Calculated values (HSE06, VASP 6.6.1) of the maximum atomic spin moment and maximum gap near the Fermi level are listed for 15 point defects in crystals that contain oxygen. The crystal structures were relaxed beforehand with PBEsol.

```
crystal     crystal structure                                                                         defect  max. spin moment of an atom (μB)  max. gap near the Fermi level (eV)
BiFeO3                    R3c                                                     Pb-doped, cell of 30 atoms                              4.11                                2.80
MgZn2O3                  P3m1                                                                         25% Fe                              3.79                                1.45
Ba2MnMoO6               Fm-3m                                                                        16.7% N                              3.70                                2.09
NaCrO2                   R-3m                                                      S-doped, cell of 28 atoms                              2.90                                4.28
HfO2                 P4_2/nmc                                                     Cu-doped, cell of 24 atoms                              0.98                                4.11
AlGaCu2O4               P-3m1  Cu-on-Ga antisite, −1.2% biaxial strain in the (0001) plane, cell of 32 atoms                              0.96                                1.63
AlCuO2               P6_3/mmc                                            Cu-on-Al antisite, cell of 32 atoms                              0.94                                2.06
SrTi2PbO6                P4mm                                                                       8.33% Cl                              0.73                                1.74
CaV2O6                   C2/m                                                     Ti-doped, cell of 27 atoms                              0.54                                2.74
WMoO6                    P4mm                                                      N-doped, cell of 32 atoms                              0.53                                0.69
LaSc3B4O12                R32                                                                         25% Ge                              0.35                                2.73
Al2O3                    C2/m                                                     Ge-doped, cell of 60 atoms                              0.31                                3.67
TiSiO4                  F-43m                                                                         25% Ta                              0.30                                4.89
Ba2TiSnO6                Amm2                                                   Ba vacancy, cell of 29 atoms                              0.23                                3.06
AlGaO3                      –                                              Hg-doped, sheet, cell of 35 atoms                              0.18                                2.43
```

- The largest maximum gap near the Fermi level belongs to TiSiO4 with 25% Ta, at 4.89 eV. The smallest belongs to N-doped WMoO6, at 0.69 eV.
- In this table, maximum atomic spin moment and maximum gap near the Fermi level show no clear relation.
- Similar maximum atomic spin moment, different maximum gap near the Fermi level: Ti-doped CaV2O6 has 0.54 μB and 2.74 eV, N-doped WMoO6 has 0.53 μB and 0.69 eV.